# Point defects in crystals that contain silicon: maximum gap near the Fermi level and maximum atomic spin moment

We calculate the maximum gap near the Fermi level and maximum atomic spin moment of 9 point defects in crystals that contain silicon with PBEsol, using SIESTA, and collect the results below. We relax all structures with PBE before these calculations.

| crystal | crystal structure | defect | max. gap near the Fermi level (eV) | max. spin moment of an atom (μB) |
|---|---|---|---|---|
| Cs3La3Si2I4 | Cc | Hf-doped, cell of 24 atoms | 0.266 | 0.3 |
| MnSiN2 | Pna2_1 | Bi-doped, cell of 32 atoms | 0.679 | 4.0 |
| Si2GeN4 | Cc | N-on-Ge antisite, cell of 28 atoms | 0.692 | 0.3 |
| SiC | P6_3mc | C interstitial, cell of 73 atoms | 0.926 | 0.5 |
| Hf3Si3N8 | R3 | Ge-doped, cell of 28 atoms | 1.180 | 0.3 |
| Si3N4 | I-43d | N vacancy, cell of 27 atoms | 1.781 | 0.2 |
| SiGeO4 | Cc | Ge vacancy (site 1 of 2), cell of 23 atoms | 2.491 | 0.9 |
| Si5GeN8 | I-4 | Si vacancy (site 1 of 2), cell of 27 atoms | 2.897 | 0.7 |
| ZrSiO4 | I4_1/a | Lu-doped, cell of 24 atoms | 3.929 | 0.1 |

The table shows no clear relation between the maximum gap near the Fermi level and the maximum atomic spin moment. The maximum gap near the Fermi level ranges from 0.266 eV for Hf-doped Cs3La3Si2I4 up to 3.929 eV for Lu-doped ZrSiO4. The maximum gap near the Fermi level hardly separates Bi-doped MnSiN2 (0.679 eV) from the N-on-Ge antisite in Si2GeN4 (0.692 eV), while the maximum atomic spin moment does: 4.0 μB against 0.3 μB.